Here are the minimum direct gap and effective electron mass for 9 crystals that contain indium. All values were calculated with r2SCAN, using VASP 6.6.1. Before these calculations, the structures had been relaxed with PBE.

```
crystal    structure  minimum direct gap (eV)  electron mass (mₑ)
InB3N4         P-6m2                     0.37                0.26
AlInAs2          R3m                     0.84                0.06
YInN2         P4/nmm                     1.25                0.32
ScAl2InN4       P3m1                     2.00                0.29
ScInCdO4        Imma                     2.44                0.28
AlInO3           R32                     3.24                0.28
ScInO3           R3c                     3.26                0.40
ScAlIn2O6         R3                     3.37                0.34
ScInO3           R32                     3.60                0.37
```

The effective electron mass ranges from 0.06 mₑ for AlInAs2 to 0.40 mₑ for ScInO3 (R3c). There is a general tendency for the minimum direct gap and the effective electron mass to rise together, though not in every case. AlInO3 and YInN2 go against this. The minimum direct gap of AlInO3 is larger (3.24 eV against 1.25 eV), but its effective electron mass is smaller than that of YInN2 (0.28 mₑ against 0.32 mₑ).